## Table of lattice parameter a, minimum optical phonon frequency and effective hole mass for crystals of space group P-43m

The lattice parameter a, minimum optical phonon frequency and effective hole mass given here for 8 crystals of space group P-43m were calculated, with LDA as the method and SIESTA as the code.

| crystal | a (Å) | min. optical phonon at Γ (cm⁻¹) | hole mass (mₑ) |
|---|---|---|---|
| Y2Mg3As4 | 6.31 | 65.22 | 0.44 |
| Tl4SnS4 | 6.28 | 23.08 | 0.36 |
| Li3TaS4 | 5.92 | 76.95 | 1.74 |
| Si5Sn3 | 5.83 | 66.59 | 0.17 |
| TaAu3S4 | 5.83 | 29.25 | 0.50 |
| Al3InAs4 | 5.76 | 69.13 | 0.21 |
| NbCu3S4 | 5.37 | 89.31 | 0.72 |
| Zn3CdO4 | 4.63 | 95.51 | 0.28 |

We see no clear connection between the lattice parameter a and the effective hole mass among these crystals. If we take only the 4 crystals that contain sulfur, the mean effective hole mass is 0.83 mₑ, compared with 0.28 mₑ for the remaining ones. The effective hole mass ranges from 0.17 mₑ for Si5Sn3 to 1.74 mₑ for Li3TaS4.